For this report I calculated the transverse speed of sound and density of 14 crystals that contain phosphorus with PBEsol, using the unnamed plane-wave code, and the results are collected in the table.

| crystal | structure | transverse speed of sound (km/s) | density (g/cm³) |
|---|---|---|---|
| B6Sb5P | P31m | 4.06 | 5.89 |
| Ga6Sb2AsP3 | Pm | 2.90 | 4.97 |
| Ga2AsP | I-42d | 3.17 | 4.78 |
| Al3Ga2InP6 | Cm | 3.63 | 3.42 |
| AlGa5As3PN2 | Pm | 3.04 | 5.06 |
| SiBPN4 | R3 | 5.87 | 2.53 |
| In4SbAsP2 | Cm | 2.23 | 5.28 |
| AlP | zinc blende | 4.41 | 2.35 |
| GaIn3AsP3 | Pm | 2.63 | 4.89 |
| Al3BAs2P2 | Fmm2 | 4.02 | 3.31 |
| AlInP2 | P3m1 | 3.16 | 3.71 |
| Al4AsP3 | Amm2 | 4.03 | 2.72 |
| GaIn4As2P3 | Imm2 | 2.53 | 5.06 |
| SrCaZn4P4 | C2/m | 3.23 | 4.43 |

When I compared the transverse speed of sound with the density, a higher transverse speed of sound was most of the time linked to a lower density. An example that breaks the pattern is B6Sb5P compared with AlInP2. Its transverse speed of sound (4.06 km/s) is higher than that of AlInP2 (3.16 km/s), and still its density (5.89 g/cm³) is higher than the 3.71 g/cm³ of AlInP2. A similar transverse speed of sound does not mean a similar density here. B6Sb5P and Al4AsP3 have transverse speeds of sound of 4.06 km/s and 4.03 km/s, but densities of 5.89 g/cm³ and 2.72 g/cm³.